**Table of electron affinity, band gap and ionisation energy for films that contain carbon**

The data set covers 10 films that contain carbon. For each crystal it gives electron affinity, band gap and ionisation energy, calculated with PBE0@PBE using GPAW. The crystal structures were relaxed with PBEsol before these calculations.

```
crystal           crystal structure                   film  electron affinity (eV)  band gap (eV)  ionisation energy (eV)
CO2(0001)                    P3_121                  6.1 Å                     2.9            8.1                    11.0
SiCO4(110)                   C222_1                 13.3 Å                     4.5            6.0                    10.4
Li2CO3(001)                    C2/c                 11.2 Å                     0.4            7.6                     8.0
BaCSNCl(010)                 P2_1/m                  4.6 Å                     1.5            6.1                     7.6
RbC2N3(100)                       –  9 Å, N at the surface                     1.0            6.4                     7.4
CsCSN(100)                     Pnma                 11.9 Å                     0.7            5.9                     6.7
NaC(110)                   I4_1/acd                  7.1 Å                     0.9            5.3                     6.3
SiC(110)                zinc blende        4.6 Å, H-capped                     1.9            4.4                     6.2
RbPC2N2(100)                      –  9 Å, P at the surface                     1.5            4.5                     6.1
Rb4PdPtC4(11-20)              P-3m1                  8.0 Å                     1.4            2.4                     3.8
```

A higher ionisation energy tends to go with a larger band gap. SiCO4(110) and RbC2N3(100) are one exception to this. The ionisation energy of SiCO4(110) is higher (10.4 eV against 7.4 eV). Its band gap is smaller (6.0 eV against 6.4 eV). The 3 crystals that contain oxygen have a mean ionisation energy of 9.8 eV. The others have a mean of 6.3 eV.